Crystals that contain tantalum and their densities

We calculated the densities of 8 crystals that contain tantalum with PBE in CP2K 2026.2. The results are collected in the table below. The mean atomic mass follows from the chemical formula alone, so it is not a calculated result.

| crystal | mean atomic mass (u) | density (g/cm³) |
|---|---|---|
| Ta2Nb4N3 (C2/m) | 86 | 10.6 |
| TaAlOs2 (Heusler) | 147 | 16.4 |
| Lu2TaNbSi4O16 (P-4m2) | 41 | 6.2 |
| TaMnAlCo (F-43m) | 80 | 10.2 |
| TaW3 (R-3m) | 183 | 18.0 |
| Ta2SiC (R-3m) | 100 | 11.9 |
| LaTaSe4 (Cmc2_1) | 106 | 6.6 |
| TaWMo2Si8 (Cmm2) | 65 | 7.8 |

The table shows a tendency for the density to increase with the mean atomic mass. Some crystals do not fit this tendency. Compare LaTaSe4 and Ta2Nb4N3. LaTaSe4 has the higher mean atomic mass, 106 u against 86 u. Its density, however, is lower: 6.6 g/cm³ against 10.6 g/cm³. The volume per atom explains the result. For LaTaSe4 it is 26.810 Å³, and for Ta2Nb4N3 it is 13.480 Å³. Because density equals mean atomic mass over volume per atom, the larger volume makes LaTaSe4 the less dense crystal, although its atoms are heavier. Split the table in two groups. The 3 crystals that contain silicon have a mean density of 8.6 g/cm³, and all others have a mean of 12.4 g/cm³. The density is highest for TaW3, at 18.0 g/cm³, and lowest for Lu2TaNbSi4O16, at 6.2 g/cm³. A slightly too large volume is usual for PBE, and it leads to a slightly too low density.